Using PET-OMat-S as implemented in UPET 0.3.1, we computed the transverse speed of sound and Poisson's ratio of 10 crystals of four elements, and the table shows them side by side.

```
crystal,structure,transverse speed of sound (km/s),Poisson's ratio
ZrNiPt2Ge4,Pm,1.53,0.4078
InAgSeS,Cc,1.72,0.3537
In2Cu2Te3S,C2,1.87,0.3174
ZnIn2Se2S2,Cmm2,2.08,0.2714
Zn3TeSeS,Imm2,2.30,0.2920
SrEuSi3Ge,Imm2,2.56,0.2521
Ni3PtSi2Ge2,Pm,2.59,0.3270
Sc6TlSnB2,Fm-3m,3.52,0.2033
Zn2GeSnN4,Pc,3.54,0.2707
K2NbSbO6,P4/mmm,4.74,0.2110
```

A higher Poisson's ratio generally goes with a lower transverse speed of sound here, although individual crystals may not follow it. One pair that goes against it is Ni3PtSi2Ge2 and ZnIn2Se2S2. Although Ni3PtSi2Ge2 has the higher Poisson's ratio, 0.3270 compared with 0.2714, its transverse speed of sound of 2.59 km/s is higher than the 2.08 km/s of ZnIn2Se2S2. Similar Poisson's ratios, 0.2714 for ZnIn2Se2S2 and 0.2707 for Zn2GeSnN4, go here with clearly different transverse speeds of sound, 2.08 km/s and 3.54 km/s.